Computed values for crystals of space group C2: volume per atom, density and band gap

Here we have 16 crystals of space group C2. For each one the table gives the volume per atom, density and band gap. These are calculated values, from PBE runs in VASP. These results say nothing about whether each crystal can be made. A few of them are known only on paper.

| crystal | volume per atom (Å³) | density (g/cm³) | band gap (eV) |
|---|---|---|---|
| Ti3Al4W9 | 15.706 | 12.6 | 0.00 |
| ZrHf2CN2 | 12.129 | 11.1 | 0.00 |
| Zr2HfCN2 | 12.295 | 9.0 | 0.00 |
| CoNi3B2 | 8.731 | 8.1 | 0.00 |
| Pb6Te3Se2S | 32.409 | 7.8 | 0.58 |
| Li4ZrPbO6 | 10.739 | 5.4 | 2.37 |
| Mg3Zn2CdHg2Te8 | 33.921 | 5.3 | 0.91 |
| Ga2In2SbAs2P | 27.209 | 5.1 | 0.00 |
| Hf2GeO6 | 21.164 | 4.6 | 4.34 |
| Ti4Si7Ge | 14.405 | 4.4 | 0.00 |
| Sb2AsPO8 | 16.362 | 4.0 | 3.32 |
| Si2Te3S | 32.522 | 4.0 | 1.23 |
| Al5Sb2As3 | 26.038 | 3.8 | 1.31 |
| Na6TaNbO16 | 13.069 | 3.5 | 2.71 |
| SiGeSn2S8 | 26.925 | 3.1 | 1.67 |
| Rb3NaH4 | 24.174 | 2.4 | 2.85 |

Now compare band gap and density. Crystals with a larger band gap mostly have a lower density. This is a tendency, not a strict rule. Not every pair follows the trend. For Hf2GeO6 the band gap is 4.34 eV and the density is 4.6 g/cm³. For SiGeSn2S8 they are 1.67 eV and 3.1 g/cm³. So Hf2GeO6 has the larger band gap, but its density is higher. Another exception is Li4ZrPbO6 compared with Ti4Si7Ge. The band gap of Li4ZrPbO6 is larger (2.37 eV vs. 0.00 eV). Its density, however, is higher (5.4 g/cm³ vs. 4.4 g/cm³).